Calculations with GLLB-SC in GPAW 26.7.0 gave the minimum direct gaps of the 14 crystals of three elements in this table. The structures had been relaxed beforehand with a different method, PBE. Unlike the other columns, the mean atomic mass comes from the formula, not from the calculations.

```
crystal	structure	mean atomic mass (u)	minimum direct gap (eV)
ZrSiO4	R-3m	31	7.7
GeSnSe2	R3m	87	0.6
SiGeO4	P2_1/c	27	4.8
AlGa2Sb3	P3m1	89	0.3
ZnCd3Se4	Cm	90	1.4
Y4N3F3	P2/m	45	3.0
Si2Ge3Sn	Pmn2_1	65	0.6
GaAlAs2	C222	62	1.7
Ge2SnN4	Imma	46	1.2
Zn3Se2S	Imm2	64	2.4
ZnSn5Se6	R3	94	1.2
CaTiO3	R3m	27	5.1
Li2CO3	C2/c	12	8.7
SnPb2S4	Ama2	94	3.2
```

Li2CO3 has the largest minimum direct gap in the table, 8.7 eV. AlGa2Sb3 has the smallest minimum direct gap, 0.3 eV. Crystals with a higher mean atomic mass mostly have a smaller minimum direct gap. SnPb2S4 breaks this tendency: its mean atomic mass is higher than that of Ge2SnN4 (94 u against 46 u), yet its minimum direct gap is larger (3.2 eV against 1.2 eV). The 4 crystals that contain oxygen have a mean minimum direct gap of 6.6 eV, the others one of 1.6 eV.